# Crystals that contain tungsten: calculated volume per atom and density

This table collects calculated volume per atom and density for 13 crystals that contain tungsten, obtained with PBE in CP2K 2026.2. Values of mean atomic mass follow from each formula and are not outputs of the calculations.

```
crystal	volume per atom (Å³)	density (g/cm³)	mean atomic mass (u)
Ti2NbWO8 (Immm)	11.2	6.2	41.71
Hf2WMoSi4 (Pmm2)	16.2	9.6	93.64
Zr3WO8 (P-4m2)	11.1	7.3	48.79
InCuW2O8 (C2/c)	12.0	7.7	56.17
WSnO5 (Amm2)	14.5	6.3	54.65
Ti2WMoSi8 (C222)	13.9	6.0	50.02
CrW (CsCl type)	13.8	14.2	117.92
NbCr2WN2 (P4mm)	10.9	10.3	68.13
WP2 (P-6m2)	16.7	8.2	81.93
TiTaW2Si4 (Pmm2)	15.2	9.7	88.60
ZrWSi2O8 (Pm)	10.0	6.3	38.27
TaW2MoCN3 (P3m1)	10.4	13.9	87.33
TiWO4 (P-42_1m)	11.0	7.4	49.28
```

Crystals with a higher density mostly have a higher mean atomic mass as well, though not without exception. The tendency does not hold for ZrWSi2O8 and Ti2WMoSi8. With 6.3 g/cm³ against 6.0 g/cm³, ZrWSi2O8 leads in density, while its mean atomic mass of 38.27 u is lower than the 50.02 u of Ti2WMoSi8. Ti2WMoSi8 is less dense than ZrWSi2O8 even though its atoms are heavier. The reason is the volume per atom: 13.9 Å³ for Ti2WMoSi8 against 10.0 Å³ for ZrWSi2O8. Density is mean atomic mass divided by volume per atom, so the extra volume outweighs the extra mass. The highest density in the table belongs to CrW (14.2 g/cm³), the lowest to Ti2WMoSi8 (6.0 g/cm³). The 6 crystals that contain oxygen have a mean density of 6.9 g/cm³, the others a mean of 10.3 g/cm³.